The table below lists the band gap and surface energy of 7 films that contain sulfur. All values were calculated with PBEsol using Quantum ESPRESSO.

| crystal | crystal structure | film | band gap (eV) | surface energy (J/m²) |
|---|---|---|---|---|
| NiS(11-20) | NiAs type | 5.1 Å | 0.0 | 0.664 |
| NiS2(110) | Pa-3 | 5.9 Å | 0.0 | 0.738 |
| AlAuS3(010) | Cc | 11.3 Å | 0.7 | 0.485 |
| MgNi4S6(0001) | R-3 | 10.7 Å | 0.0 | 0.996 |
| Ca2ZrSnS6(010) | P2_1/c | 7.0 Å | 1.2 | 0.596 |
| HgPbTeS(11-20) | R3m | 9.6 Å | 1.1 | 0.214 |
| SnS2(001) | Fd-3m | 5.2 Å | 1.3 | 0.380 |

Of all the crystals listed, MgNi4S6(0001) has the highest surface energy, at 0.996 J/m². The lowest surface energy belongs to HgPbTeS(11-20), at 0.214 J/m². The band gap and the surface energy tend to move in opposite directions: where the band gap is larger, the surface energy is mostly lower. The tendency is not without exceptions. Compare Ca2ZrSnS6(010) with AlAuS3(010): the band gap of Ca2ZrSnS6(010), 1.2 eV, is larger than the 0.7 eV of AlAuS3(010), and yet the surface energy of Ca2ZrSnS6(010), 0.596 J/m², is higher than that of AlAuS3(010), 0.485 J/m². On average, the surface energy is 0.799 J/m² for the 3 crystals that contain nickel and 0.419 J/m² for the rest.